## Band gaps for a set of crystals of space group Cm

For this exercise we computed the band gaps of 7 crystals of space group Cm with WC, using ABINIT, and collected the results in the following table. All calculations start from structures that were relaxed with PBE in a previous step. Only the mean atomic mass stands apart here, as it is obtained from the formula and not from the calculations.

```
crystal     mean atomic mass (u)  band gap (eV)
Nb2AsP                     72.93           0.00
AlGaIn2N4                  47.80           0.70
YAl3In4N8                  46.32           0.85
Al3GaIn4N8                 45.13           0.69
BaSrTi2O6                  41.67           2.33
CuAgN2O4                   32.93           1.51
NaAgN2O4                   27.86           1.85
```

If you plot the mean atomic mass against the band gap, most points follow a falling trend, so a larger band gap usually means a lower mean atomic mass. You can see an exception in AlGaIn2N4 and Al3GaIn4N8: AlGaIn2N4 has the larger band gap of the two, 0.70 eV compared with 0.69 eV, and still its mean atomic mass (47.80 u) is higher than that of Al3GaIn4N8 (45.13 u). A mean band gap of 1.90 eV is found for the 3 crystals that contain oxygen, against 0.56 eV for all the others. As for the band gap, the two ends of the range are marked by BaSrTi2O6 with 2.33 eV and by Nb2AsP with 0.00 eV.

The calculations cannot tell us whether each of these crystals can be made, and a few of them exist only on paper.